# Densities of states near the Fermi level of crystals that contain titanium

For this table we took 10 crystals that contain titanium and ran MS-PBEl calculations in VASP 6.6.1 to get their densities of states near the Fermi level. We did not relax the structures in these runs. That had been done beforehand with r2SCAN. The mean atomic mass in the table was not a calculated result. It followed directly from the formula.

```
crystal           DOS within 0.2 eV of the Fermi level (states/eV per atom)  mean atomic mass (u)
Ti3NbN4 (Pmmm)                                                        0.390                 36.57
Ti6AlNi (Pm-3)                                                        1.267                 46.61
HfTi3N4 (Pmmm)                                                        0.377                 47.26
ZrTiWSi6 (P2)                                                         0.249                 54.60
Ti2VWSi4 (Pmm2)                                                       0.534                 55.36
Ti2WMoSi4 (Pmm2)                                                      0.438                 60.98
HfTiWSi6 (P2)                                                         0.244                 64.30
HfTi2WSi4 (Pmm2)                                                      0.513                 71.30
Ti2TaWSi4 (Pmm2)                                                      0.448                 71.61
Ti2W3N5 (P-6m2)                                                       0.281                 71.73
```

Ti6AlNi stood out with the highest density of states near the Fermi level of the set, 1.267 states/eV per atom, and HfTiWSi6 with the lowest density of states near the Fermi level, 0.244 states/eV per atom. Knowing the mean atomic mass of a crystal in this set told us little about its density of states near the Fermi level. We grouped together the 7 crystals that contain tungsten. Their density of states near the Fermi level averaged 0.387 states/eV per atom, while the other crystals averaged 0.678 states/eV per atom.